In a series of unnamed-code calculations with r2SCAN, the density and lattice parameter a were determined for 10 crystals of space group P-43m that contain gold, and the table summarizes the outcome. The mean atomic mass is included for comparison. It follows from the formula and is not an outcome of the calculations.

| crystal | density (g/cm³) | mean atomic mass (u) | a (Å) |
|---|---|---|---|
| In7Au4Sb | 9.84 | 143 | 6.6125 |
| In7Au4Sn | 9.96 | 143 | 6.5822 |
| In7Au4Pd | 10.28 | 142 | 6.4977 |
| In7CuAu4 | 10.11 | 138 | 6.4773 |
| InAu4Pd7 | 11.76 | 137 | 6.1501 |
| Ga3In5Au4 | 9.84 | 131 | 6.4253 |
| NbAu3Se4 | 7.45 | 125 | 6.0621 |
| Sc4Au4GeSn3 | 8.81 | 116 | 6.4097 |
| Sc4Au4Ge3Sn | 8.68 | 109 | 6.2953 |
| Al5Ga3Au4 | 8.60 | 94 | 6.0229 |

A general tendency emerges from the data, in that a larger lattice parameter a is usually found in crystals with a higher mean atomic mass. One pair that departs from this trend is InAu4Pd7 and Sc4Au4GeSn3. Although the mean atomic mass of InAu4Pd7 is higher (137 u compared with 116 u), its lattice parameter a of 6.1501 Å is smaller than the 6.4097 Å found for Sc4Au4GeSn3.

The lattice parameter a of In7Au4Sb, 6.6125 Å, is the largest in the set, whereas that of Al5Ga3Au4, 6.0229 Å, is the smallest. If only the 6 crystals that contain indium are considered, the average lattice parameter a is 6.4575 Å, whereas the other crystals give an average of 6.1975 Å.